Crystals of three elements, computed effective hole mass and volume per atom

For 6 crystals of three elements, effective hole mass and volume per atom were calculated with PBEsol, using GPAW. The results are tabulated below.

```
crystal           hole mass (mₑ)  volume per atom (Å³)
Ba2TeSe (P4/nmm)            0.36                  38.8
Mg4Te3Se (P-4m2)            0.45                  31.4
Cd4TeSe3 (P-43m)            0.12                  29.4
NaLiS3 (Cmc2_1)             1.31                  19.6
Os4Si3Ge (R3)               1.16                  13.6
K3SiH7 (P4/mbm)             1.82                  13.5
```

Volume per atom ranges from 13.5 Å³ for K3SiH7 to 38.8 Å³ for Ba2TeSe. The table shows volume per atom falling as effective hole mass rises. Crystals with a larger effective hole mass mostly have a smaller volume per atom. Ba2TeSe and Cd4TeSe3 go against this tendency. Ba2TeSe has the larger effective hole mass (0.36 mₑ against 0.12 mₑ), yet its volume per atom is larger: 38.8 Å³ against 29.4 Å³.